This table gives the elastic constant C44, elastic constant C33 and mean nearest-neighbour distance for 7 crystals of space group P-3m1. The values come from calculations with PBEsol, done in the unnamed code.

| crystal | C44 (GPa) | C33 (GPa) | mean nearest-neighbour distance (Å) |
|---|---|---|---|
| Sc2HfN3 | 182.6 | 457.7 | 2.2234 |
| IrRu | 121.5 | 699.8 | 2.6487 |
| Ti3Cu2Mo | 34.0 | 269.3 | 2.6447 |
| PdRu | 60.6 | 428.1 | 2.6256 |
| Sc2ZrN3 | 177.1 | 449.8 | 2.2406 |
| Ti3CN2 | 223.2 | 533.2 | 2.1084 |
| Zr3CN2 | 190.1 | 445.2 | 2.2830 |

Crystals with a higher elastic constant C44 mostly have a smaller mean nearest-neighbour distance. There are exceptions. The tendency fails for IrRu and Ti3Cu2Mo. Of the two, IrRu has the higher elastic constant C44, with 121.5 GPa against 34.0 GPa. But the mean nearest-neighbour distance of IrRu is larger: 2.6487 Å against 2.6447 Å.